# Calculated elastic constant C13 and bulk modulus of crystals of space group P3m1 that contain tellurium

Using VASP 6.6.1 with PBE, we obtained the elastic constant C13 and bulk modulus of 9 crystals of space group P3m1 that contain tellurium, listed below.

| crystal | C13 (GPa) | bulk modulus (GPa) |
|---|---|---|
| Cd2HgTe2S | 26 | 38.95 |
| ScCuTe2 | 37 | 54.86 |
| MgZn2Te2Se | 26 | 42.34 |
| ZnCd2TeSe2 | 29 | 44.46 |
| MgHg2Te2Se | 24 | 36.15 |
| Cd4Te2SeS | 28 | 40.68 |
| Mg2Cd2TeS3 | 32 | 47.41 |
| Hg4Te2SeS | 25 | 38.09 |
| Zn4Te2SeS | 29 | 50.40 |

As a general tendency, the bulk modulus is higher in crystals whose elastic constant C13 is higher. Compare Cd4Te2SeS and MgZn2Te2Se: the elastic constant C13 is higher for Cd4Te2SeS (28 GPa against 26 GPa), while the bulk modulus of Cd4Te2SeS is lower (40.68 GPa against 42.34 GPa). At the two ends of the bulk modulus range sit ScCuTe2, with 54.86 GPa, and MgHg2Te2Se, with 36.15 GPa. The calculations say nothing about whether each of these crystals can be made, and a few are so far only on paper.